## Crystals of space group P2_1 compared by density, lattice parameter b and Debye temperature

Calculations with PBE in VASP 6.6.1 gave the density, lattice parameter b and Debye temperature of the 12 crystals of space group P2_1 in this table.

| crystal | density (g/cm³) | b (Å) | elastic Debye temperature (K) |
|---|---|---|---|
| NiRuSi2 | 7.28 | 4.65 | 521.56 |
| ZrGeO4 | 5.75 | 4.86 | 472.72 |
| HfWO4 | 10.62 | 5.04 | 447.45 |
| TiSiN2O | 2.77 | 5.07 | 565.25 |
| ZrSiN2O | 3.37 | 5.11 | 448.86 |
| HfSiN2O | 5.25 | 5.12 | 378.00 |
| LuNbO4 | 7.79 | 5.17 | 458.35 |
| LuTaO4 | 9.88 | 5.18 | 429.96 |
| Zr2TeSO2 | 5.96 | 5.91 | 335.62 |
| Ru2Sb2TeS | 8.06 | 6.42 | 366.19 |
| CsAsH2O4 | 3.33 | 6.74 | 190.81 |
| CsSbH2O4 | 3.58 | 7.02 | 170.80 |

TiSiN2O has the highest Debye temperature in the table, 565.25 K. CsSbH2O4 has the lowest Debye temperature, 170.80 K. Where the lattice parameter b is larger, the Debye temperature tends to be lower. Compare TiSiN2O and ZrGeO4: TiSiN2O has the larger lattice parameter b (5.07 Å, 4.86 Å), but the higher Debye temperature (565.25 K, 472.72 K). Across TiSiN2O 565.25 K, ZrSiN2O 448.86 K, HfSiN2O 378.00 K, where one element moves down its group, the Debye temperature drops step by step.